Mean nearest-neighbour distance and surface energy in a set of films that contain silicon

Using UPET with PET-OMat-S, we calculated the mean nearest-neighbour distance and surface energy for 20 films that contain silicon. The table shows what came out.

```json
[
  {"crystal": "SiO2(100)", "crystal structure": "rutile", "film": "12.7 Å", "mean nearest-neighbour distance (Å)": 1.7537, "surface energy (J/m²)": 0.993},
  {"crystal": "ZrSiO4(100)", "crystal structure": "I-4m2", "film": "5.6 Å", "mean nearest-neighbour distance (Å)": 1.7752, "surface energy (J/m²)": 0.587},
  {"crystal": "VSiC2(11-20)", "crystal structure": "P3m1", "film": "6.3 Å", "mean nearest-neighbour distance (Å)": 1.8500, "surface energy (J/m²)": 2.162},
  {"crystal": "Hf2SiC(100)", "crystal structure": "Pmn2_1", "film": "8.0 Å", "mean nearest-neighbour distance (Å)": 2.2569, "surface energy (J/m²)": 2.120},
  {"crystal": "VNiSi(110)", "crystal structure": "half-Heusler", "film": "3.8 Å", "mean nearest-neighbour distance (Å)": 2.2722, "surface energy (J/m²)": 2.048},
  {"crystal": "NiIrSi2(100)", "crystal structure": "Pmn2_1", "film": "7.0 Å", "mean nearest-neighbour distance (Å)": 2.3009, "surface energy (J/m²)": 1.844},
  {"crystal": "TiNiSi(100)", "crystal structure": "Pnma", "film": "6.1 Å", "mean nearest-neighbour distance (Å)": 2.3457, "surface energy (J/m²)": 2.458},
  {"crystal": "TiTaCo2Si2(100)", "crystal structure": "Pmn2_1", "film": "7.3 Å", "mean nearest-neighbour distance (Å)": 2.3511, "surface energy (J/m²)": 2.678},
  {"crystal": "Ni2Pd3PtSi3(010)", "crystal structure": "Amm2", "film": "10.6 Å", "mean nearest-neighbour distance (Å)": 2.3556, "surface energy (J/m²)": 1.750},
  {"crystal": "ScCoSi(010)", "crystal structure": "Pnma", "film": "5.9 Å", "mean nearest-neighbour distance (Å)": 2.4074, "surface energy (J/m²)": 1.938},
  {"crystal": "TiIrSi2(010)", "crystal structure": "P2_1/m", "film": "8.0 Å", "mean nearest-neighbour distance (Å)": 2.4280, "surface energy (J/m²)": 1.308},
  {"crystal": "PtSi(001)", "crystal structure": "Pnma", "film": "11.8 Å", "mean nearest-neighbour distance (Å)": 2.4327, "surface energy (J/m²)": 1.381},
  {"crystal": "Pt2SiGe(100)", "crystal structure": "Pmn2_1", "film": "5.4 Å", "mean nearest-neighbour distance (Å)": 2.4339, "surface energy (J/m²)": 1.182},
  {"crystal": "ZrTiCoSi2(100)", "crystal structure": "I-4m2", "film": "7.5 Å", "mean nearest-neighbour distance (Å)": 2.4698, "surface energy (J/m²)": 1.862},
  {"crystal": "TiSi(100)", "crystal structure": "Pnma", "film": "9.6 Å", "mean nearest-neighbour distance (Å)": 2.4705, "surface energy (J/m²)": 2.275},
  {"crystal": "Re2Si(110)", "crystal structure": "I4/mmm", "film": "10.3 Å", "mean nearest-neighbour distance (Å)": 2.5335, "surface energy (J/m²)": 2.425},
  {"crystal": "Ta2Si(101)", "crystal structure": "I4/mcm", "film": "7.9 Å", "mean nearest-neighbour distance (Å)": 2.5807, "surface energy (J/m²)": 2.522},
  {"crystal": "TiTa2Si3Ge3(001)", "crystal structure": "C2", "film": "6.7 Å", "mean nearest-neighbour distance (Å)": 2.6128, "surface energy (J/m²)": 1.759},
  {"crystal": "CaAl2SiPb(11-20)", "crystal structure": "P3m1", "film": "6.5 Å", "mean nearest-neighbour distance (Å)": 2.6697, "surface energy (J/m²)": 0.546},
  {"crystal": "Mg4SiGe(11-20)", "crystal structure": "R-3m", "film": "4.5 Å", "mean nearest-neighbour distance (Å)": 2.6819, "surface energy (J/m²)": 0.666}
]
```

Sorting by surface energy leaves the mean nearest-neighbour distance without a clear pattern. The largest mean nearest-neighbour distance belongs to Mg4SiGe(11-20) (2.6819 Å). The smallest mean nearest-neighbour distance belongs to SiO2(100) (1.7537 Å).